# Density of states near the Fermi level and Fermi velocity of crystals of space group R-3m

Calculations with LDA in FLEUR yielded the density of states near the Fermi level and Fermi velocity of 6 crystals of space group R-3m, which are listed below. Structural relaxation had been carried out beforehand using r2SCAN. The mean atomic mass is not a calculated quantity but follows directly from the chemical formula.

| crystal | DOS within 0.2 eV of the Fermi level (states/eV per atom) | mean atomic mass (u) | mean Fermi velocity (×10⁵ m/s) |
|---|---|---|---|
| Rh | 1.529 | 102.9 | 4.0 |
| NbMo | 0.882 | 94.4 | 5.8 |
| MgCoO2 | 0.764 | 28.8 | 1.1 |
| Nb2SiC | 0.636 | 56.5 | 4.4 |
| Nb2AlC | 0.556 | 56.2 | 4.1 |
| CoPdO2 | 0.197 | 49.3 | 4.4 |

Crystals with a higher density of states near the Fermi level tend to have a higher mean atomic mass as well. An exception is MgCoO2: its density of states near the Fermi level (0.764 states/eV per atom) is higher than that of Nb2AlC (0.556 states/eV per atom), yet its mean atomic mass (28.8 u) is lower than that of Nb2AlC (56.2 u). Of all entries, Rh shows the highest density of states near the Fermi level, 1.529 states/eV per atom, and CoPdO2 the lowest, 0.197 states/eV per atom.